### Table of lattice parameter a, elastic constant C12 and estimated Vickers hardness for crystals of space group P3m1 that contain antimony

This table collects calculated lattice parameter a, elastic constant C12 and estimated Vickers hardness for 7 crystals of space group P3m1 that contain antimony. The method throughout is PET-MAD-S 1.6+D3(BJ), and the program is UPET 0.3.1.

```
crystal     a (Å)  C12 (GPa)  estimated Vickers hardness (GPa)
GaIn2SbP2    4.19       41.1                              4.38
AlGa2Sb3     4.33       33.6                              4.14
AlGa2InSb4   4.37       33.5                              3.94
Ga7InSb8     4.33       33.2                              4.34
Ga3InSb4     4.37       31.9                              4.09
GaInSb2      4.44       31.5                              3.73
Ga2InSb3     4.39       31.3                              3.93
```

Broadly, the lattice parameter a moves against the estimated Vickers hardness: a higher estimated Vickers hardness mostly goes with a smaller lattice parameter a. The lattice parameter a ranges from 4.19 Å for GaIn2SbP2 to 4.44 Å for GaInSb2.